Below are 9 films that contain tungsten. For each one, VASP calculations at the LDA level give the work function and density of states near the Fermi level shown. The crystal structures were relaxed with r2SCAN before these calculations.

\begin{tabular}{lrrrr}
\hline
crystal & crystal structure & film & work function (eV) & DOS within 0.2 eV of the Fermi level (states/eV per atom) \\
\hline
WMo2(0001) & CdI2 type & 8.2 Å & 4.38 & 0.836 \\
VWGe4(110) & C2/m & 12.2 Å & 5.05 & 0.582 \\
IrW(001) & Pmma & 19.2 Å & 5.39 & 0.737 \\
Ta2W2Mo3(110) & C2/m & 13.1 Å & 4.73 & 0.707 \\
AuW(110) & CsCl type & 18.1 Å & 5.39 & 1.075 \\
ReW3(010) & Immm & 8.9 Å & 5.21 & 0.988 \\
WMoSi3Ge(010) & Amm2 & 6.8 Å & 4.55 & 0.749 \\
TaW(010) & Cmme & 11.5 Å & 5.05 & 0.809 \\
WMo(001) & Imma & 13.3 Å & 4.95 & 0.695 \\
\hline
\end{tabular}

If you sort by density of states near the Fermi level, the work functions come out with no clear pattern. Averaged over the 4 crystals that contain molybdenum, the work function comes to 4.65 eV. The other crystals give a mean of 5.22 eV.